We start with 9 crystals of space group R3. Their Young's modulus, transverse speed of sound and mean nearest-neighbour distance were calculated with MACE-MPA-0+D3(BJ) in MACE, and the table shows the results.

```
crystal         Young's modulus (GPa)  transverse speed of sound (km/s)  mean nearest-neighbour distance (Å)
Sc2GaInO6                      192.65                               3.7                                2.022
ScGaIn2O6                      183.98                               3.4                                2.054
LaSc2GaO6                      175.03                               3.5                                2.053
Sc3Al2Ga2InO12                 227.08                               4.2                                1.946
ScAl2GaO6                      266.88                               4.8                                1.902
YAl2GaO6                       223.85                               4.1                                1.938
LuScAl2O6                      242.58                               4.0                                1.925
LaYScAlO6                      227.67                               4.0                                2.012
CaCdSn2O6                      137.11                               2.9                                2.107
```

The Young's modulus is highest for ScAl2GaO6 (266.88 GPa) and lowest for CaCdSn2O6 (137.11 GPa). A larger mean nearest-neighbour distance and a lower Young's modulus tend to go together in these crystals, even if not every crystal fits the pattern. One exception is worth pointing out: LaYScAlO6 has a larger mean nearest-neighbour distance than YAl2GaO6 (2.012 Å against 1.938 Å), but its Young's modulus is higher, 227.67 GPa compared with 223.85 GPa. Averaged over the 5 crystals that contain aluminium, the Young's modulus is 237.61 GPa. For the remaining crystals the average is 172.19 GPa.

It should be kept in mind that these calculations cannot show whether each crystal can be made. Some exist only on paper.